Calculated Poisson's ratio, Debye temperature, elastic constant C12 and density of states near the Fermi level for crystals of two elements

We start from a table of 6 crystals of two elements. The columns give the Poisson's ratio, Debye temperature, elastic constant C12 and density of states near the Fermi level, which were obtained from PBEsol calculations run in the unnamed code.

| crystal | structure | Poisson's ratio | elastic Debye temperature (K) | C12 (GPa) | DOS within 0.2 eV of the Fermi level (states/eV per atom) |
|---|---|---|---|---|---|
| Mn2P | I4/mcm | 0.33 | 565.3 | 234.9 | 1.188 |
| NbMo5 | P4/mmm | 0.31 | 450.7 | 166.1 | 0.560 |
| OsSi | CsCl type | 0.30 | 449.0 | 159.0 | 0.131 |
| YIr5 | P6/mmm | 0.31 | 335.4 | 182.0 | 1.252 |
| MgAu | CsCl type | 0.35 | 224.4 | 84.2 | 0.275 |
| In2Au | CdI2 type | 0.38 | 138.5 | 38.6 | 0.354 |

Comparing the columns, crystals with a higher density of states near the Fermi level mostly have a higher elastic constant C12 as well. Compare In2Au and OsSi. In2Au has the higher density of states near the Fermi level, 0.354 states/eV per atom against 0.131 states/eV per atom. But its elastic constant C12, 38.6 GPa, is lower than the 159.0 GPa of OsSi. Of all the crystals listed, YIr5 has the highest density of states near the Fermi level, 1.252 states/eV per atom, while OsSi has the lowest, 0.131 states/eV per atom.